## Computed mean nearest-neighbour distance and elastic constant C44 for crystals of space group P-6m2

For 7 crystals of space group P-6m2, the table gives the mean nearest-neighbour distance and elastic constant C44 as calculated with PBE+D3(BJ) in the unnamed code.

| crystal | mean nearest-neighbour distance (Å) | C44 (GPa) |
|---|---|---|
| WMoTe4 | 2.720 | 30.7 |
| NbTeSe | 2.695 | 10.8 |
| NbWMo2S8 | 2.418 | 17.0 |
| CrMoS4 | 2.342 | 19.9 |
| WMoO4 | 2.039 | 9.9 |
| Al4B4AsP3N4 | 1.829 | 9.0 |
| B4PN3 | 1.572 | 6.9 |

At the extremes of mean nearest-neighbour distance stand WMoTe4 with 2.720 Å and B4PN3 with 1.572 Å. As a tendency, crystals whose mean nearest-neighbour distance is larger also have a higher elastic constant C44. The tendency does not hold for NbTeSe and CrMoS4: the mean nearest-neighbour distance of NbTeSe is larger (2.695 Å against 2.342 Å), but its elastic constant C44, 10.8 GPa, is lower than that of CrMoS4, 19.9 GPa. WMoTe4 and NbTeSe have nearly the same mean nearest-neighbour distance, 2.720 Å and 2.695 Å, but clearly different values of elastic constant C44, 30.7 GPa and 10.8 GPa.